### Computed mean nearest-neighbour distance, ionisation energy and electron affinity of selected sheets that contain molybdenum

6 sheets that contain molybdenum are listed below with their mean nearest-neighbour distance, ionisation energy and electron affinity. All values were calculated with PW91 in GPAW 26.7.0.

```
crystal,mean nearest-neighbour distance (Å),ionisation energy (eV),electron affinity (eV)
W3MoTe8,2.734,4.8,3.76
WMoSe4,2.555,5.1,5.08
W3MoSe8,2.546,5.2,3.75
W3MoS8,2.418,5.8,4.12
MoS2,2.414,6.0,4.38
W3MoO8,2.041,6.5,5.30
```

Ordering by the ionisation energy and by the mean nearest-neighbour distance gives opposite sequences. For W3MoO8 the ionisation energy is 6.5 eV, the highest ionisation energy listed. For W3MoTe8 it is 4.8 eV, the lowest ionisation energy listed.